## Mean nearest-neighbour distance, band gap and formation energy across a set of crystals that contain lutetium

The table summarizes WC results from SIESTA 5.4.2 for the mean nearest-neighbour distance, band gap and formation energy of 10 crystals that contain lutetium.

```json
[
  {"crystal": "LuTaO4", "structure": "Cmmm", "mean nearest-neighbour distance (Å)": 2.01, "band gap (eV)": 2.6, "formation energy (eV/atom)": -3.3478},
  {"crystal": "LaLuAl2O6", "structure": "Imm2", "mean nearest-neighbour distance (Å)": 1.98, "band gap (eV)": 4.3, "formation energy (eV/atom)": -3.4482},
  {"crystal": "LuTaO4", "structure": "P2/c", "mean nearest-neighbour distance (Å)": 1.97, "band gap (eV)": 3.9, "formation energy (eV/atom)": -3.4810},
  {"crystal": "LuInO3", "structure": "C2/m", "mean nearest-neighbour distance (Å)": 2.13, "band gap (eV)": 2.3, "formation energy (eV/atom)": -2.5554},
  {"crystal": "Lu2AlGaO6", "structure": "Cm", "mean nearest-neighbour distance (Å)": 1.94, "band gap (eV)": 3.1, "formation energy (eV/atom)": -3.0418},
  {"crystal": "LuYN2", "structure": "P-3m1", "mean nearest-neighbour distance (Å)": 2.39, "band gap (eV)": 0.0, "formation energy (eV/atom)": -2.1425},
  {"crystal": "Lu2In3Sn3", "structure": "Pmm2", "mean nearest-neighbour distance (Å)": 3.18, "band gap (eV)": 0.0, "formation energy (eV/atom)": -0.3885},
  {"crystal": "LuTaO4", "structure": "C2/c", "mean nearest-neighbour distance (Å)": 1.96, "band gap (eV)": 3.9, "formation energy (eV/atom)": -3.4783},
  {"crystal": "Cs2LiLuCl6", "structure": "R-3m", "mean nearest-neighbour distance (Å)": 2.77, "band gap (eV)": 5.1, "formation energy (eV/atom)": -2.3085},
  {"crystal": "LuAlO3", "structure": "C2/m", "mean nearest-neighbour distance (Å)": 1.95, "band gap (eV)": 4.2, "formation energy (eV/atom)": -3.2435}
]
```

Of all entries, Lu2In3Sn3 shows the largest mean nearest-neighbour distance, 3.18 Å, and Lu2AlGaO6 the smallest, 1.94 Å. Broadly, crystals with a larger mean nearest-neighbour distance also tend to have a higher formation energy. Still, there are departures from the trend, such as LaLuAl2O6 and Lu2AlGaO6. Here LaLuAl2O6 has the larger mean nearest-neighbour distance, at 1.98 Å against 1.94 Å, while its formation energy is lower, at −3.4482 eV/atom against −3.0418 eV/atom.